Computed minimum optical phonon frequency, maximum zone-centre phonon frequency without LO shift and band gap of selected crystals that contain titanium

The table lists the minimum optical phonon frequency, maximum zone-centre phonon frequency without LO shift and band gap of 16 crystals that contain titanium, calculated with vdW-DF-cx in SIESTA 5.4.2. The column of mean atomic masses follows from the formulas and requires no calculation of the crystals.

```
crystal           structure  min. optical phonon at Γ (cm⁻¹)  max. phonon at Γ, no LO shift (cm⁻¹)  band gap (eV)  mean atomic mass (u)
TiSi2              fluorite                            210.2                                302.39           0.00                    35
HfTiN2               P4/mmm                            200.0                                586.47           0.00                    64
Ti3InN                Pm-3m                            160.9                                592.45           0.00                    54
TiS2              CdI2 type                            152.0                                374.48           0.00                    37
TiSe2             CdI2 type                            136.3                                295.11           0.00                    69
TiCu                WC type                            111.6                                265.68           0.00                    56
ZrTiGe2              P4/mmm                             85.8                                280.12           0.00                    71
TiS3                 P2_1/m                             68.1                                524.01           0.25                    36
TiZnCu2S4             I-42m                             54.1                                415.72           0.66                    46
TiPbSb2                 R3m                             19.0                                257.40           0.00                   125
TiSn               P6_3/mmc                             14.8                                270.76           0.00                    83
TiO2               P4_2/nmc                           -103.2                                679.21           2.40                    27
HfTiO4                I-4m2                           -117.5                                685.66           2.20                    48
PbTiO3     cubic perovskite                           -126.3                                493.68           1.65                    61
BaTiO3     cubic perovskite                           -175.2                                470.92           1.77                    47
TiGeO3     cubic perovskite                           -220.2                                577.94           1.98                    34
```

In general, the band gap is smaller where the minimum optical phonon frequency is higher. Compared with TiSn, TiS3 has a higher minimum optical phonon frequency (68.1 cm⁻¹ against 14.8 cm⁻¹) and nevertheless a larger band gap (0.25 eV against 0.00 eV). The mean minimum optical phonon frequency is -148.5 cm⁻¹ over the 5 entries that contain oxygen and 110.3 cm⁻¹ over all other entries.

Negative frequencies in the table denote imaginary modes. Their presence indicates that the structure is not stable in this form.